Calculated band gaps for crystals that contain gallium

Take 12 crystals that contain gallium. Their band gaps were worked out with mBJ in VASP, and that is what the table shows. Before any of this, the structures had been relaxed with a different method, PBEsol. Unlike the other columns, the mean atomic mass follows from the formula alone.

```
crystal        structure  band gap (eV)  mean atomic mass (u)
ScGaP2O8             P-4           6.72                  25.4
AlGaO3                Cm           5.24                  28.9
ScAl4GaIn2O12         P1           5.17                  32.2
Sc2GaN3           I4/mmm           1.45                  33.6
Al3Ga3WO12            R3           4.03                  35.0
Zn2AlGa3O8          R-3m           4.84                  35.4
Sc3Ga3WO12            R3           4.24                  37.9
AlGa3In2N6          P3m1           1.69                  45.8
Sr2GaSbO6          Fm-3m           2.88                  46.3
YGa2InN4            P2/m           1.44                  49.9
AlGa4InAs6            Cm           1.38                  72.5
Ga3SbAsP            P3m1           0.46                  72.8
```

ScGaP2O8 comes out with the largest band gap in the table, 6.72 eV, while Ga3SbAsP has the smallest, 0.46 eV. If you sort by mean atomic mass, the band gaps tend to drop as you go, so a higher mean atomic mass mostly goes with a smaller band gap. The tendency does not hold for every pair. Sc3Ga3WO12 has the higher mean atomic mass (37.9 u against 33.6 u for Sc2GaN3), yet its band gap of 4.24 eV is larger than that of Sc2GaN3, at 1.45 eV. If you split the table, the 7 crystals that contain oxygen come to a mean band gap of 4.73 eV, and the rest to 1.28 eV.